For this exercise we calculated the electron affinity, ionisation energy and minimum direct gap of 16 films that contain oxygen with r2SCAN, using VASP 6.6.1, and collected the results in the table. The structures used here were not relaxed with the same method: they had been relaxed with LDA beforehand.

| crystal | crystal structure | film | electron affinity (eV) | ionisation energy (eV) | minimum direct gap (eV) |
|---|---|---|---|---|---|
| LaTaO4(001) | P2_1/c | 7.6 Å | 1.33 | 5.87 | 4.588 |
| ZrHfO4(110) | I4_1/a | 3.5 Å | 2.08 | 6.26 | 4.255 |
| TiSnO4(100) | I-4m2 | 3.8 Å | 4.50 | 8.05 | 3.984 |
| GeO2(0001) | P3_121 | 11.2 Å | 4.86 | 8.67 | 3.811 |
| LiNbO3(11-20) | R3c | 10.1 Å | 3.73 | 7.26 | 3.525 |
| NbBO4(110) | I4_1/amd | 8.7 Å | 5.00 | 8.21 | 3.215 |
| HfO2(001) | rutile | 4.8 Å | 1.80 | 4.88 | 3.080 |
| Si5Se2O8(001) | – | 9 Å, Se at the surface | 4.00 | 6.79 | 2.846 |
| MgZnO2(11-20) | R3m | 4.8 Å | 3.12 | 5.58 | 2.462 |
| Ta2O5(010) | Cmmm | 19.4 Å | 4.47 | 5.84 | 2.430 |
| SnO2(100) | I4_1/amd | 8.0 Å | 5.01 | 7.13 | 2.152 |
| SiGeO4(100) | Pmn2_1 | 8.3 Å | 5.23 | 7.15 | 1.914 |
| TiO2(110) | P4_2/mnm | 9.7 Å | 5.99 | 7.78 | 1.787 |
| AgTcO4(001) | I4_1/a | 11.1 Å | 5.72 | 6.97 | 1.393 |
| V2O5(010) | Pmmn | 17.4 Å | 5.73 | 6.50 | 1.282 |
| CdO(110) | zinc blende | 7.1 Å | 5.01 | 5.86 | 0.847 |

The minimum direct gap ranges from 0.847 eV for CdO(110) to 4.588 eV for LaTaO4(001). Crystals with a larger electron affinity mostly have a smaller minimum direct gap, although this is a tendency rather than a strict rule.

GeO2(0001) and MgZnO2(11-20) go against this. The electron affinity is larger for GeO2(0001) (4.86 eV) than for MgZnO2(11-20) (3.12 eV), whereas the minimum direct gap of GeO2(0001), 3.811 eV, is larger than that of MgZnO2(11-20), 2.462 eV. TiSnO4(100) (4.50 eV) and Ta2O5(010) (4.47 eV) are close in electron affinity, yet they stand well apart in minimum direct gap, at 3.984 eV and 2.430 eV.